**Computed work function and density of states near the Fermi level of films that contain oxygen**

Below are work function and density of states near the Fermi level for 7 films that contain oxygen. Every value comes from PW91 calculations done in SIESTA 5.4.2. For the structures, a prior PBE relaxation was used.

\begin{tabular}{lrrrr}
\hline
crystal & crystal structure & film & work function (eV) & DOS within 0.2 eV of the Fermi level (states/eV per atom) \\
\hline
RhIrO4(010) & Cmmm & 9.7 Å & 6.295 & 0.72 \\
CuO(101) & P4\_2/mmc & 5.1 Å & 5.822 & 0.72 \\
CoPdO2(10-10) & R-3m & 4.1 Å & 5.725 & 0.99 \\
TiVO4(100) & Cmmm & 13.0 Å & 5.710 & 0.26 \\
TiNb3O8(010) & Cmmm & 3.5 Å & 5.129 & 0.63 \\
BaAu2PbO4(010) & C2/m & 5.7 Å & 4.389 & 0.61 \\
La2CoRuO6(010) & P2\_1/c & 8.6 Å & 4.027 & 0.57 \\
\hline
\end{tabular}

Set side by side, work function and density of states near the Fermi level mostly move in the same direction, a larger work function going with a higher density of states near the Fermi level. An exception is TiVO4(100) against BaAu2PbO4(010). Its work function is larger (5.710 eV against 4.389 eV), yet its density of states near the Fermi level is lower (0.26 states/eV per atom against 0.61 states/eV per atom). At the top of the range sits RhIrO4(010), with a work function of 6.295 eV. La2CoRuO6(010) is at the bottom with 4.027 eV.